Computed density of states near the Fermi level and maximum atomic spin moment across films with (001) faces

For 8 films with (001) faces, density of states near the Fermi level and maximum atomic spin moment were computed with SIESTA at the PBE level and are collected below.

\begin{tabular}{lrrrr}
\hline
crystal & crystal structure & film & DOS within 0.2 eV of the Fermi level (states/eV per atom) & max. spin moment of an atom (μB) \\
\hline
Ni(001) & fcc & 8.8 Å & 1.7 & 0.74 \\
Mn2Ru3(001) & Immm & 19.9 Å & 1.2 & 2.34 \\
TiAu2(001) & I4/mmm & 8.5 Å & 1.1 & 0.55 \\
MnFe2Co2(001) & C2/m & 4.5 Å & 1.1 & 2.86 \\
Co2Cu(001) & P2/m & 18.5 Å & 1.1 & 1.76 \\
FeCoNi(001) & P2/m & 6.1 Å & 0.9 & 2.88 \\
Mn3SbP2(001) & – & 9 Å, Sb at the surface & 0.6 & 2.95 \\
MnO2(001) & rutile & 5.8 Å & 0.4 & 2.89 \\
\hline
\end{tabular}

Across the set, density of states near the Fermi level spans 0.4 states/eV per atom (MnO2(001)) to 1.7 states/eV per atom (Ni(001)). Crystals with a higher density of states near the Fermi level tend to have a smaller maximum atomic spin moment. An exception is Mn2Ru3(001), whose density of states near the Fermi level of 1.2 states/eV per atom exceeds that of TiAu2(001) (1.1 states/eV per atom), yet whose maximum atomic spin moment (2.34 μB) is larger than that of TiAu2(001) (0.55 μB). A mean density of states near the Fermi level of 0.8 states/eV per atom is found for the 4 crystals that contain manganese. The remaining crystals average 1.2 states/eV per atom.